# Computed substitution energy, density of states near the Fermi level and change in volume per atom of tungsten-doped crystals

We run VASP with r2SCAN on 17 tungsten-doped crystals and report their calculated substitution energy, density of states near the Fermi level and change in volume per atom in the table.

```
crystal	crystal structure	defect	substitution energy (eV)	DOS within 0.4 eV of the Fermi level (states/eV per atom)	change in volume (%)
TaNbC	P3m1	W-doped, cell of 27 atoms	0.78	0.3	-0.751
ScB2	P6/mmm	W-doped, cell of 24 atoms	0.43	0.2	-3.205
Ti2TaNbRu4	R-3m	W-doped, cell of 32 atoms	1.32	1.1	-0.346
NbSiC2	P3m1	W-doped, cell of 32 atoms	0.84	0.3	-0.730
NbB2	P6/mmm	W-doped, cell of 54 atoms	2.11	0.3	-0.327
MoB	Cmcm	W-doped, cell of 28 atoms	0.25	0.4	0.031
VO2	P4_2/mnm	W-doped, cell of 24 atoms	0.59	0.3	3.366
LiMoC2	R-3m	W-doped, cell of 28 atoms	-0.19	0.3	0.127
TaNbC2	R-3m	W-doped, cell of 28 atoms	1.88	0.3	-0.549
HfB2	P6/mmm	W-doped, cell of 24 atoms	2.92	0.2	-1.755
Au	fcc	W-doped, cell of 27 atoms	2.77	0.5	-0.215
ZrAl	WC type	W-doped, cell of 36 atoms	0.60	0.9	-1.144
ZrHfV4	F-43m	W-doped, cell of 24 atoms	-0.24	1.8	-1.592
GaMo2C	P6_3/mmc	W-doped, cell of 32 atoms	0.42	0.6	0.021
VIr3	Cu3Au type	W-doped, cell of 32 atoms	0.83	0.6	0.649
HfTi2N3	P-3m1	W-doped, cell of 24 atoms	3.80	0.4	-1.281
TiH2	fluorite	W-doped, cell of 48 atoms	2.27	0.4	-0.165
```

The substitution energy reaches its maximum for W-doped HfTi2N3 (3.80 eV) and its minimum for W-doped ZrHfV4 (−0.24 eV). Across the table, the change in volume per atom gives no clear guide to the substitution energy. Averaged over the 3 crystals that contain titanium, the substitution energy comes to 2.46 eV, against 1.00 eV for the rest. The energies given are for neutral defects and for exchange of atoms with the pure elements.